Crystals that contain cadmium: volume per atom, longitudinal speed of sound and Young's modulus

This table holds calculated volume per atom, longitudinal speed of sound and Young's modulus for 11 crystals that contain cadmium. The method is PBE, and the program is CP2K 2026.2.

| crystal | structure | volume per atom (Å³) | longitudinal speed of sound (km/s) | Young's modulus (GPa) |
|---|---|---|---|---|
| Cd2TeSe | P-4m2 | 33.38 | 3.274 | 36.59 |
| Cd2TeSe | P3m1 | 33.14 | 3.239 | 35.70 |
| CdS | zinc blende | 26.24 | 4.098 | 46.86 |
| CdPt3 | Cu3Au type | 16.55 | 3.894 | 152.82 |
| ZnCd2Se3 | P3m1 | 27.99 | 3.656 | 46.09 |
| Sc2CdO4 | spinel | 13.41 | 6.771 | 150.60 |
| ZnCdO2 | R3m | 14.66 | 4.771 | 68.17 |
| ZnCdHgTe3 | P3m1 | 34.47 | 3.086 | 40.13 |
| In2CdO4 | spinel | 14.70 | 5.258 | 116.16 |
| ZnCdO2 | P3m1 | 14.71 | 4.784 | 69.89 |
| CdHg2Te3 | P3m1 | 37.18 | 2.758 | 33.03 |

The volume per atom ranges from 13.41 Å³ for Sc2CdO4 up to 37.18 Å³ for CdHg2Te3. Crystals with a higher longitudinal speed of sound mostly have a smaller volume per atom. Cd2TeSe (P3m1) and Cd2TeSe (P-4m2) are one counterexample. The longitudinal speed of sound of Cd2TeSe (P-4m2) (3.274 km/s) is higher than that of Cd2TeSe (P3m1) (3.239 km/s), but the volume per atom of Cd2TeSe (P-4m2) (33.38 Å³) is larger than that of Cd2TeSe (P3m1) (33.14 Å³).